Films with (100) faces compared by electron affinity, ionisation energy and band gap

This table gives calculated values of the electron affinity, ionisation energy and band gap for 9 films with (100) faces, obtained with PBEsol in GPAW 26.7.0. The crystal structures were relaxed beforehand with PBE.

| crystal | crystal structure | film | electron affinity (eV) | ionisation energy (eV) | band gap (eV) |
|---|---|---|---|---|---|
| Al3Ga2As3P2(100) | Imm2 | 6.0 Å | 4.939 | 5.3 | 0.332 |
| Ga2SbAsP2(100) | Imm2 | 5.9 Å | 4.720 | 5.1 | 0.337 |
| AlGa2SbP2(100) | I-4m2 | 8.1 Å | 4.167 | 4.8 | 0.617 |
| MnCdS2(100) | Pmn2_1 | 6.1 Å | 4.282 | 4.9 | 0.626 |
| Ga2SbP(100) | Pmn2_1 | 6.2 Å | 4.625 | 5.3 | 0.640 |
| AgInTe2(100) | P-42_1m | 14.7 Å | 4.312 | 5.1 | 0.787 |
| Ga6AsP5(100) | C2 | 17.6 Å | 4.262 | 5.2 | 0.981 |
| Y2Si3N4O3(100) | P-42_1m | 11.5 Å | 2.958 | 4.6 | 1.649 |
| CdSO4(100) | Pmn2_1 | 13.2 Å | 4.925 | 7.5 | 2.538 |

No crystal in the table exceeds the ionisation energy of CdSO4(100), which is 7.5 eV, and none falls below that of Y2Si3N4O3(100), which is 4.6 eV. Crystals with a higher ionisation energy tend to have a larger electron affinity. Compare Ga6AsP5(100) (ionisation energy 5.2 eV, electron affinity 4.262 eV) with Ga2SbAsP2(100) (ionisation energy 5.1 eV, electron affinity 4.720 eV). The ionisation energy is higher for Ga6AsP5(100), but the electron affinity is smaller, contrary to the tendency.